Computed density and mean nearest-neighbour distance for crystals that contain oxygen

We worked through 9 crystals that contain oxygen in UPET 0.3.1, computing the density and mean nearest-neighbour distance of each with PET-OMat-S+D3(BJ), and the results went into the table below.

```
crystal            density (g/cm³)  mean nearest-neighbour distance (Å)
Li7BiO6 (R3)                 4.314                                 1.91
MgSn3O4 (I4mm)               5.391                                 2.14
Zn2AlGa3O8 (R-3m)            5.669                                 1.96
SeO2 (Pmc2_1)                4.204                                 1.71
Li2GeO3 (Cmc2_1)             3.523                                 1.81
BaZrO3 (I4/mcm)              6.154                                 2.27
In2O3 (P6/mmm)               5.551                                 2.21
CaZn2CdO4 (Amm2)             4.779                                 2.04
ZnCdBi4O12 (Pm)              7.864                                 2.13
```

ZnCdBi4O12 stood out with the highest density of the set, 7.864 g/cm³, and Li2GeO3 with the lowest density, 3.523 g/cm³. As a tendency rather than a strict rule, the crystals with the higher densities also had the larger mean nearest-neighbour distances. Take Zn2AlGa3O8 and MgSn3O4. Zn2AlGa3O8 had a higher density (5.669 g/cm³ vs. 5.391 g/cm³) but a smaller mean nearest-neighbour distance (1.96 Å vs. 2.14 Å), which went against the trend.